## Crystals of space group C222: density, formation energy and volume per atom

The table lists density, formation energy and volume per atom for 14 crystals of space group C222, calculated with PBEsol in GPAW.

```
crystal      density (g/cm³)  formation energy (eV/atom)  volume per atom (Å³)
Ge2SnO6                 3.59                     -1.4582                  18.5
Ti3VO8                  3.98                     -2.8905                  11.2
Na2Zn3GeAs4             4.78                     -0.1862                  21.4
In3As2P                 5.36                     -0.2067                  27.1
Ga2InAs3                5.38                     -0.2614                  24.6
Ti2TaNbSi8              5.82                     -0.6416                  14.1
Al8CoNiIr2              6.65                     -0.5172                  14.9
TiAl8Pt3                7.10                     -0.4827                  16.5
HfV3Si4Ge4              7.13                     -0.3811                  14.3
ZrHf3Si4Ge4             8.57                     -0.5901                  16.6
AuPdSn8                 8.64                     -0.2090                  24.1
GaIn2Bi3                9.20                      0.0100                  27.9
TaNb2Ge6                9.35                     -0.4189                  15.8
CdAuPb8                11.37                      0.0132                  28.7
```

In most cases, the volume per atom increases as the formation energy does. Against this tendency, HfV3Si4Ge4 has a higher formation energy than Ge2SnO6 (-0.3811 eV/atom against -1.4582 eV/atom) and still a smaller volume per atom (14.3 Å³ against 18.5 Å³).

Of the crystals listed, 3 contain titanium. Their mean formation energy is -1.3383 eV/atom, compared with -0.3823 eV/atom for the others. The formation energy is highest for CdAuPb8, at 0.0132 eV/atom, and lowest for Ti3VO8, at -2.8905 eV/atom.